**Computed effective hole mass and volume per atom for crystals that contain calcium**

I ran PBEsol calculations in CP2K for 17 crystals that contain calcium, and the table below gives the effective hole mass and volume per atom that came out of them. Calculations of this kind don't show whether all of these crystals can actually be made, and some of them exist only on paper.

```
crystal    structure  hole mass (mₑ)  volume per atom (Å³)
Ca4Te3Se       Pm-3m            0.28                 30.22
CaTe       rock salt            0.30                 31.85
CaSe       rock salt            0.37                 25.70
CaMgTe4       P2_1/c            0.37                 32.46
CaS        rock salt            0.47                 22.63
Ca4SO3         Pm-3m            0.69                 16.47
Sr4CaO5         I4/m            0.79                 16.58
CaO        rock salt            0.83                 13.73
Ca2SiGeO6      Fm-3m            0.89                  9.99
CaTiO3           R3m            1.20                 11.57
BaCaTi2O6       Amm2            1.20                 12.24
BaCaTi2O6       P4mm            1.31                 12.19
Ca2GeO4       P6_3mc            1.37                 15.01
Ca3Sn2O7        Cmcm            1.48                 13.60
Ca2Ta2O7       Fd-3m            1.55                 12.77
CaMoO4        I4_1/a            2.08                 12.96
CaSeO4        I4_1/a            6.15                 12.65
```

The effective hole mass tends to move opposite to the volume per atom, in the sense that crystals whose volume per atom is larger mostly have a smaller effective hole mass. Not every pair fits, though. CaMoO4 has a volume per atom of 12.96 Å³ and Ca2SiGeO6 one of 9.99 Å³, so CaMoO4 is the one with the larger volume per atom, and still its effective hole mass of 2.08 mₑ is larger than the 0.89 mₑ of Ca2SiGeO6. Averaged over the 12 crystals that contain oxygen, the effective hole mass is 1.63 mₑ, compared with 0.36 mₑ for the rest. For Ca2Ta2O7 and CaSeO4 the volume per atom is nearly the same, 12.77 Å³ against 12.65 Å³, whereas the effective hole mass differs markedly, 1.55 mₑ against 6.15 mₑ. With each step down the group for the one element that changes, the effective hole mass decreases, as the series CaO 0.83 mₑ, CaS 0.47 mₑ, CaSe 0.37 mₑ, CaTe 0.30 mₑ shows.